Crystals that contain scandium: formation energies

The workflow computed formation energies for 12 crystals that contain scandium. It used PBE as the method and GPAW 26.7.0 as the program. The results are collected in the following table. The mean atomic mass is not a calculated result. It follows directly from the chemical formula.

| crystal | mean atomic mass (u) | formation energy (eV/atom) |
|---|---|---|
| ScInGeTe4 (I-4m2) | 106.12 | -0.4495 |
| ScAlIn2O6 (P4/mmm) | 39.76 | -1.7386 |
| ScCo6Ge6 (P6/mmm) | 64.18 | -0.3484 |
| YScN2 (R3m) | 40.47 | -1.4976 |
| ScInO3 (C2/m) | 41.55 | -2.4744 |
| Sc2Se2S (P-6m2) | 55.98 | -1.5480 |
| LuSc2N3 (Immm) | 51.15 | -1.8355 |
| ScZrPd4 (F-43m) | 93.64 | -0.5817 |
| ScSi4Sn3 (Pm-3m) | 64.18 | 0.2195 |
| Sc2TaNbO8 (Cmmm) | 40.98 | -3.0901 |
| ScSbTe3 (Immm) | 109.90 | -0.4284 |
| ScTaGe2Pb2 (C2) | 130.93 | 0.0024 |

The highest formation energy in the table is that of ScSi4Sn3, 0.2195 eV/atom. The lowest is that of Sc2TaNbO8, -3.0901 eV/atom. Crystals with a higher formation energy mostly have a higher mean atomic mass as well. Compare YScN2 with LuSc2N3. The formation energy is -1.4976 eV/atom for YScN2 and -1.8355 eV/atom for LuSc2N3, so it is higher for YScN2. The mean atomic mass is 40.47 u for YScN2 and 51.15 u for LuSc2N3, which is lower for YScN2. A further exception concerns ScSi4Sn3 and ScSbTe3. Of the two, ScSi4Sn3 has the higher formation energy: 0.2195 eV/atom compared with -0.4284 eV/atom. Yet the mean atomic mass of ScSi4Sn3 is lower than that of ScSbTe3: 64.18 u compared with 109.90 u. Of the crystals in the table, 3 contain oxygen. Their mean formation energy is -2.4344 eV/atom. For the rest the mean is -0.7186 eV/atom.